## Calculated formation energy, effective hole mass and band gap of crystals that contain oxygen

The formation energy, effective hole mass and band gap shown here for 8 crystals that contain oxygen were not measured but calculated, with PBEsol as implemented in the unnamed plane-wave code.

```json
[
  {"crystal": "SrHfTiPbO6", "structure": "Pmm2", "formation energy (eV/atom)": -2.890, "hole mass (mₑ)": 0.5, "band gap (eV)": 2.401},
  {"crystal": "SrZnSO", "structure": "Cmcm", "formation energy (eV/atom)": -1.846, "hole mass (mₑ)": 0.6, "band gap (eV)": 2.309},
  {"crystal": "CdSiO3", "structure": "Imm2", "formation energy (eV/atom)": -1.996, "hole mass (mₑ)": 0.8, "band gap (eV)": 1.633},
  {"crystal": "LiScO2", "structure": "P6_3/mmc", "formation energy (eV/atom)": -2.901, "hole mass (mₑ)": 1.1, "band gap (eV)": 3.776},
  {"crystal": "LuScNb2O8", "structure": "I-4m2", "formation energy (eV/atom)": -3.017, "hole mass (mₑ)": 1.4, "band gap (eV)": 3.587},
  {"crystal": "Zr2SiSnO8", "structure": "Cmm2", "formation energy (eV/atom)": -2.749, "hole mass (mₑ)": 2.1, "band gap (eV)": 2.793},
  {"crystal": "Ta3NbO10", "structure": "Pm", "formation energy (eV/atom)": -2.832, "hole mass (mₑ)": 2.1, "band gap (eV)": 2.073},
  {"crystal": "TeSO6", "structure": "R-3", "formation energy (eV/atom)": -0.670, "hole mass (mₑ)": 2.3, "band gap (eV)": 1.382}
]
```

On the whole, the formation energy decreased as the band gap increased, so that crystals with a larger band gap mostly had a lower formation energy. This did not hold for SrZnSO and CdSiO3. The band gap of SrZnSO, 2.309 eV, exceeded that of CdSiO3, 1.633 eV, but the formation energy of SrZnSO was higher, at −1.846 eV/atom against −1.996 eV/atom. The highest formation energy in the table was found for TeSO6 (−0.670 eV/atom), the lowest for LuScNb2O8 (−3.017 eV/atom). The calculations themselves did not show that all the crystals were attainable, and some were known only as theoretical structures.